We calculate the Young's modulus and elastic constant C33 of 6 crystals of space group P4/nmm with PBEsol, using VASP, and collect the results below. The mean atomic mass does not come from the calculations. It follows directly from the formula.

```
crystal  Young's modulus (GPa)  C33 (GPa)  mean atomic mass (u)
Cr4AlGa                    273     302.11                 50.78
YClO                       102      94.87                 46.79
YTiSn                       97     160.34                 85.16
SrHF                        76      93.02                 35.88
NaMgP                       59      74.25                 26.09
RbLiO                       28       3.87                 36.14
```

At 273 GPa, the Young's modulus of Cr4AlGa is the highest in the set. RbLiO has the lowest, 28 GPa. In general, where the Young's modulus is higher, the elastic constant C33 is higher too. Compare YClO and YTiSn. The Young's modulus of YClO is higher, 102 GPa against 97 GPa, yet its elastic constant C33 of 94.87 GPa is lower than the 160.34 GPa of YTiSn.